A table of ionisation energy, minimum direct gap and electron affinity for films with (001) faces

I calculated the ionisation energy, minimum direct gap and electron affinity of 13 films with (001) faces with HSE06@PBE, using GPAW 26.7.0, and the values are collected below. All structures come from an earlier relaxation with PBE.

| crystal | crystal structure | film | ionisation energy (eV) | minimum direct gap (eV) | electron affinity (eV) |
|---|---|---|---|---|---|
| ZnF2(001) | rutile | 6.3 Å | 10.308 | 6.356 | 4.094 |
| GeO2(001) | Pa-3 | 7.1 Å | 9.281 | 3.084 | 6.197 |
| Na2SO4(001) | Fddd | 12.5 Å | 8.370 | 6.474 | 1.906 |
| SiO2(001) | rutile | 16.2 Å | 8.132 | 4.401 | 3.731 |
| LuTaO4(001) | P2/c | 5.2 Å | 8.045 | 5.039 | 3.006 |
| TeO2(001) | P2_12_12_1 | 13.2 Å | 7.824 | 4.249 | 3.595 |
| KF(001) | rock salt | 8.1 Å | 7.795 | 7.084 | 0.712 |
| SnS2(001) | Fd-3m | 10.5 Å | 6.647 | 1.747 | 4.899 |
| BaAg2SnS4(001) | I222 | 4.2 Å | 6.521 | 3.054 | 3.502 |
| MgZnO2(001) | I4_1/amd | 4.3 Å | 5.984 | 4.017 | 3.171 |
| Ge(001) | P4_32_12 | 8.9 Å, H-capped | 5.377 | 1.851 | 3.576 |
| CdAs(001) | Pbca | 8.2 Å | 4.926 | 1.224 | 3.742 |
| PbS(001) | rock salt | 12.1 Å | 4.876 | 1.822 | 3.054 |

Broadly, the ionisation energy rises with the minimum direct gap across the table, though not in every case. This does not hold for KF(001) and GeO2(001). With 7.084 eV against 3.084 eV, KF(001) has the larger minimum direct gap, yet its ionisation energy is lower: 7.795 eV against 9.281 eV.

The largest minimum direct gap I found is that of KF(001) (7.084 eV). The smallest minimum direct gap is that of CdAs(001) (1.224 eV). With a minimum direct gap of 3.084 eV for GeO2(001) and 3.054 eV for BaAg2SnS4(001), the two are close, yet the ionisation energy differs clearly: 9.281 eV against 6.521 eV.